**Computed lattice parameters a of crystals of space group R3**

The lattice parameters a shown here for 7 crystals of space group R3 were obtained by calculation, with revPBE+D3(BJ) as the method and CP2K 2026.2 as the program. The column for mean atomic mass is determined by the formula alone, not by the calculations.

```
crystal     mean atomic mass (u)  a (Å)
Al2GaInO6                  33.45   5.02
LuAl2GaO6                  39.47   5.04
AlGa2InO6                  37.72   5.13
Mg2GeSnO6                  33.59   5.17
AlGaIn2O6                  42.23   5.25
AlGa2InS6                  47.36   6.22
AlGa2InSe6                 75.51   6.58
```

On the whole, crystals with a larger lattice parameter a also have a higher mean atomic mass, though the pattern is not without exceptions. The tendency does not always hold. For Mg2GeSnO6 the lattice parameter a is 5.17 Å, for LuAl2GaO6 it is 5.04 Å. The mean atomic mass of Mg2GeSnO6 is 33.59 u, which is lower than the 39.47 u of LuAl2GaO6. Of all the crystals listed, AlGa2InSe6 has the largest lattice parameter a (6.58 Å) and Al2GaInO6 the smallest (5.02 Å). With one element exchanged for its heavier group partner each time, the lattice parameter a goes up throughout: AlGa2InO6 5.13 Å, AlGa2InS6 6.22 Å, AlGa2InSe6 6.58 Å.

A calculation of this kind does not establish that each crystal can be made, and some of these are known only on paper.